Table of mean nearest-neighbour distance, surface energy, density of states near the Fermi level and work function for films that contain silicon

For 14 films that contain silicon, the mean nearest-neighbour distance, surface energy, density of states near the Fermi level and work function were calculated with PBEsol using GPAW. The values are given below.

```
crystal           crystal structure    film  mean nearest-neighbour distance (Å)  surface energy (J/m²)  DOS within 0.2 eV of the Fermi level (states/eV per atom)  work function (eV)
Ti2NiIrSi2(100)              Pmn2_1   7.4 Å                                2.367                    2.7                                                        0.8               4.575
Hf3Si2(100)                  P4/mbm   7.0 Å                                2.598                    2.6                                                        1.1               3.899
HfNi2Si2(100)                I4/mmm   7.4 Å                                2.339                    2.5                                                        0.8               4.756
MnCo2Si(110)                Heusler   3.9 Å                                2.353                    2.5                                                        0.9               4.752
VSi2(0001)                   P6_222   8.4 Å                                2.469                    2.4                                                        1.0               4.191
Ta2NbSi3Ge3(001)                 C2  20.0 Å                                2.576                    2.3                                                        0.5               4.450
HfTiSi2(010)                 P2_1/m   3.7 Å                                2.529                    2.1                                                        0.7               4.215
ZrPtSi2(010)                 Pmn2_1  11.5 Å                                2.510                    2.0                                                        0.5               3.669
TiSiGe(010)                    Fdd2  10.8 Å                                2.575                    1.9                                                        0.7               4.002
Mn2SiGe(100)                   P2_1   4.6 Å                                2.381                    1.9                                                        0.7               4.480
MoSiGe(010)                    Fdd2   6.6 Å                                2.526                    1.8                                                        0.7               4.347
SiGeC(010)                     Imm2   6.9 Å                                2.003                    1.5                                                        0.2               4.718
Si2Ge2SnC(010)                 Imm2   7.7 Å                                2.235                    1.0                                                        0.4               4.958
Si2GeC(11-20)                   R3m   6.7 Å                                2.006                    0.7                                                        0.3               4.540
```

Where a crystal has a higher surface energy than another, its density of states near the Fermi level is in most cases higher as well. A counterexample is given by Ta2NbSi3Ge3(001) and TiSiGe(010). Although Ta2NbSi3Ge3(001) has the higher surface energy (2.3 J/m² against 1.9 J/m²), a lower density of states near the Fermi level is obtained for it (0.5 states/eV per atom against 0.7 states/eV per atom). Likewise, for ZrPtSi2(010) and MoSiGe(010) the surface energy is higher for ZrPtSi2(010) (2.0 J/m² against 1.8 J/m²), while the density of states near the Fermi level of ZrPtSi2(010) is lower (0.5 states/eV per atom against 0.7 states/eV per atom). In terms of surface energy, Ti2NiIrSi2(100) comes out on top with 2.7 J/m², and Si2GeC(11-20) at the bottom with 0.7 J/m².